The table brings together 9 crystals of space group P3m1 that contain tellurium and their band gap, density of states near the Fermi level, mean nearest-neighbour distance and formation energy, every figure the result of a calculation with LDA, run in GPAW.

| crystal | band gap (eV) | DOS within 0.2 eV of the Fermi level (states/eV per atom) | mean nearest-neighbour distance (Å) | formation energy (eV/atom) |
|---|---|---|---|---|
| NbVTeS3 | 0.0 | 0.86 | 2.430 | -0.98 |
| ScCoTeSe | 0.0 | 0.77 | 2.517 | -0.85 |
| HfTeSe | 0.0 | 0.25 | 2.699 | -1.07 |
| InAuTe2 | 0.0 | 0.25 | 2.710 | -0.13 |
| NbWTeS3 | 0.0 | 0.45 | 2.467 | -0.90 |
| GaAuTe2 | 0.0 | 0.37 | 2.630 | -0.11 |
| CdSnTeSe | 0.0 | 0.07 | 2.740 | -0.28 |
| Re2TeSeS2 | 0.0 | 0.82 | 2.459 | -0.21 |
| NbReTeS3 | 0.0 | 0.58 | 2.455 | -0.75 |

CdSnTeSe has the largest mean nearest-neighbour distance in the table, 2.740 Å, and NbVTeS3 the smallest mean nearest-neighbour distance, 2.430 Å. As a loose trend, the density of states near the Fermi level is lower in those crystals whose mean nearest-neighbour distance is larger. One pair that breaks the pattern is ScCoTeSe and NbWTeS3. Although ScCoTeSe has a larger mean nearest-neighbour distance (2.517 Å, compared with 2.467 Å for NbWTeS3), its density of states near the Fermi level is higher (0.77 states/eV per atom, compared with 0.45 states/eV per atom). The mean nearest-neighbour distance of NbWTeS3 (2.467 Å) is close to that of Re2TeSeS2 (2.459 Å), but the density of states near the Fermi level is not: 0.45 states/eV per atom for NbWTeS3, 0.82 states/eV per atom for Re2TeSeS2.